### Table of minimum direct gap, ionisation energy and electron affinity for a set of films that contain oxygen

For 19 films that contain oxygen, the minimum direct gap, ionisation energy and electron affinity have been calculated with HSE06@PBE, using GPAW 26.7.0. The results are collected in the table below. The geometries were not relaxed in the present calculations. They had been relaxed earlier with PBE.

```
crystal,crystal structure,film,minimum direct gap (eV),ionisation energy (eV),electron affinity (eV)
Cs2O(11-20),R-3m,10.6 Å,1.845,3.203,1.4
SnO2(001),Pbcn,10.6 Å,1.861,8.661,6.8
LiInO2(001),I4_1/amd,4.8 Å,2.492,6.534,4.5
Ga2O3(001),C2/m,11.4 Å,2.632,8.182,5.6
GeO2(110),rutile,12.7 Å,2.948,9.299,6.4
MgZn2CdO4(11-20),P3m1,5.0 Å,2.998,7.101,4.1
BaSrO2(11-20),–,"8 Å, Ba at the surface",3.084,4.099,1.1
ZrO2(010),–,"8 Å, Zr at the surface",3.566,4.912,1.3
NaBiO2(001),C2/c,4.8 Å,3.635,5.825,2.2
BiAsO4(001),I4_1/a,8.9 Å,4.026,8.298,4.4
Li2O(311),antifluorite,12.6 Å,4.274,5.504,1.4
NbInO4(001),P2/c,10.4 Å,4.314,8.002,3.7
ZnBeO2(110),I-42d,4.6 Å,4.480,7.651,3.3
Al2O3(001),C2/m,16.5 Å,4.591,7.914,3.3
Ta2O5(100),Cmmm,3.9 Å,4.882,7.989,3.2
YTaO4(100),P2_1,15.5 Å,4.888,7.951,3.1
MgSiO3(11-20),R-3,9.6 Å,5.284,8.062,2.8
HfO2(010),Pca2_1,10.1 Å,5.316,8.242,3.0
SiO2(100),rutile,19.0 Å,6.392,9.762,3.4
```

The values of electron affinity are bounded by those of SnO2(001) and BaSrO2(11-20), at 6.8 eV and 1.1 eV respectively. A higher ionisation energy is, for the most part, accompanied by a larger electron affinity.

One departure from the trend concerns HfO2(010) and LiInO2(001). With an ionisation energy of 8.242 eV, HfO2(010) lies above LiInO2(001) at 6.534 eV, but its electron affinity, 3.0 eV, is smaller than that of LiInO2(001), 4.5 eV. For Ga2O3(001) and HfO2(010), the ionisation energies agree closely, at 8.182 eV and 8.242 eV, whereas the electron affinities, 5.6 eV and 3.0 eV, are clearly distinct.